The table lists the calculated change in volume per atom, distance to the site's neighbours and density of states near the Fermi level of 12 point defects in crystals that contain carbon. All values were obtained with r2SCAN in the unnamed plane-wave code.

```
crystal      crystal structure                                                              defect  change in volume (%)  mean distance to neighbours (Å)  DOS within 0.4 eV of the Fermi level (states/eV per atom)
Ta3Nb2C5                  R-3m                                          Al-doped, cell of 40 atoms                 -0.67                             2.19                                                      0.303
Ti3SiC2               P6_3/mmc                                           O-doped, cell of 48 atoms                 -0.47                             2.16                                                      0.323
Nb5C2N3                  P-6m2                                                               5% Ti                 -0.41                             2.23                                                      0.436
ZrTa4C5                   C2/m                                          Mo-doped, cell of 30 atoms                 -0.28                             2.27                                                      0.266
Ti6C5N                    C2/m                                           O-doped, cell of 36 atoms                 -0.23                             2.21                                                      0.226
Ti4C3N                   Pm-3m                                           O-doped, cell of 32 atoms                  0.13                             2.21                                                      0.241
Zr5Si2C3                  R-3m                                          As-doped, cell of 30 atoms                  0.13                             2.83                                                      0.342
Zr3HfC4                   Cmmm  Y-doped, −2.4% biaxial strain in the (110) plane, cell of 32 atoms                  0.83                             2.39                                                      0.144
Ti3Al2Mo3C4               P3m1                                                            12.5% Sn                  0.90                             2.93                                                      0.415
Ti3GeC2               P6_3/mmc                                          Sn-doped, cell of 48 atoms                  1.07                             2.96                                                      0.300
ZrHfC2                    R-3m                                           P-doped, cell of 28 atoms                  2.97                             2.48                                                      0.140
Nb2AlMo2C3            P6_3/mmc                                                             16.7% P                  3.83                             2.58                                                      0.515
```

A systematic dependence of the distance to the site's neighbours on the density of states near the Fermi level cannot be identified from these data.